**Films with (11-20) faces that contain nitrogen and their surface energy, mean nearest-neighbour distance and work function**

Below you'll find 8 films with (11-20) faces that contain nitrogen with their surface energy, mean nearest-neighbour distance and work function. These are calculated values. The method was LDA, run in the unnamed code.

| crystal | crystal structure | film | surface energy (J/m²) | mean nearest-neighbour distance (Å) | work function (eV) |
|---|---|---|---|---|---|
| MnMoN2(11-20) | P6_3/mmc | 4.2 Å | 2.860 | 1.93 | 4.569 |
| WMoN2(11-20) | P3m1 | 5.8 Å | 1.756 | 1.93 | 4.426 |
| VMoN2(11-20) | P6_3/mmc | 5.6 Å | 3.117 | 1.96 | 4.261 |
| MoN(11-20) | P6_3/mmc | 4.2 Å | 2.917 | 2.04 | 4.336 |
| TiMo3C2N2(11-20) | P-3m1 | 7.1 Å | 3.503 | 2.05 | 4.188 |
| HfTiTaN3(11-20) | P3m1 | 9.2 Å | 2.930 | 2.07 | 3.765 |
| HfWN2(11-20) | P-6m2 | 4.4 Å | 3.017 | 2.07 | 4.269 |
| NbN(11-20) | WC type | 8.8 Å | 3.402 | 2.13 | 4.326 |

TiMo3C2N2(11-20) comes out with the highest surface energy, 3.503 J/m². At the other end is WMoN2(11-20), with 1.756 J/m². Crystals with a larger work function mostly have a lower surface energy. It is a tendency, not a strict rule. Against this, NbN(11-20) has a larger work function than HfTiTaN3(11-20) (4.326 eV against 3.765 eV). Its surface energy, 3.402 J/m², is higher than that of HfTiTaN3(11-20), 2.930 J/m².